# Calculated values of ionisation energy, electron affinity and band gap: films that contain zinc

This entry collects ionisation energy, electron affinity and band gap for 11 films that contain zinc. The values come from revPBE calculations carried out in GPAW. Before these calculations, the structures had been relaxed using PBEsol.

```
crystal,crystal structure,film,ionisation energy (eV),electron affinity (eV),band gap (eV)
ZnCdTeSe(11-20),P3m1,4.3 Å,5.6,2.8,2.763
ZnHgSe2(11-20),P3m1,4.1 Å,5.6,3.4,2.251
Zn4SeS3(11-20),P3m1,5.7 Å,6.0,3.2,2.730
ZnSnTeC(11-20),R3m,3.8 Å,4.9,3.6,1.351
MgZnCdTe3(10-10),P6_3mc,11.6 Å,5.2,3.5,1.725
CdZnS2(11-20),P3m1,3.9 Å,6.2,3.3,2.904
MgZnHgS3(11-20),P3m1,7.9 Å,6.0,4.0,1.975
MgZn2O3(010),Imm2,19.4 Å,6.0,4.3,1.632
Zn2PI(11-20),R3m,8.1 Å,5.3,3.2,2.060
MgZnO2(11-20),P3m1,6.5 Å,5.7,3.4,2.319
MgZn2CdS4(11-20),P3m1,5.9 Å,6.0,3.4,2.688
```

MgZn2O3(010) has the largest electron affinity in the table, at 4.3 eV, while ZnCdTeSe(11-20) has the smallest, at 2.8 eV. As a rule, though not always, a larger electron affinity comes with a smaller band gap. MgZn2CdS4(11-20) does not follow this pattern: its electron affinity is larger than that of Zn2PI(11-20) (3.4 eV against 3.2 eV), yet its band gap is larger (2.688 eV against 2.060 eV).